Gathered in the table are 17 crystals of space group Cmmm, together with their minimum optical phonon frequency, density of states near the Fermi level and formation energy as calculated with SIESTA 5.4.2 using PBE.

```
crystal,min. optical phonon at Γ (cm⁻¹),DOS within 0.2 eV of the Fermi level (states/eV per atom),formation energy (eV/atom)
HfTiN,53.5,0.47,-1.398
TiMoS4,30.4,0.73,-0.887
RhIrO4,141.1,0.54,-0.884
ZrSnS4,-63.7,0.13,-0.859
Ni5Si3,-75.9,0.47,-0.492
TiAl2,217.6,0.45,-0.428
Al2Co,-101.7,0.45,-0.328
YNi4Cu,88.8,0.97,-0.290
NbMo,190.1,0.63,-0.081
TaW,136.1,0.76,-0.061
FeNi2Sn3,89.2,0.67,-0.022
FeIr2Sn3,30.0,0.87,-0.021
WMo,138.6,0.53,0.001
LiFeH4,-558.1,0.45,0.019
GePbS4,-118.0,0.68,0.074
Ni3Ag,98.3,1.53,0.275
AgRu3,-83.8,1.50,0.554
```

Across the table, the minimum optical phonon frequency and the formation energy appear largely unrelated.

It is worth keeping in mind when reading the phonon table that a negative frequency represents an imaginary one, and that such a mode means the structure cannot be stable in this arrangement.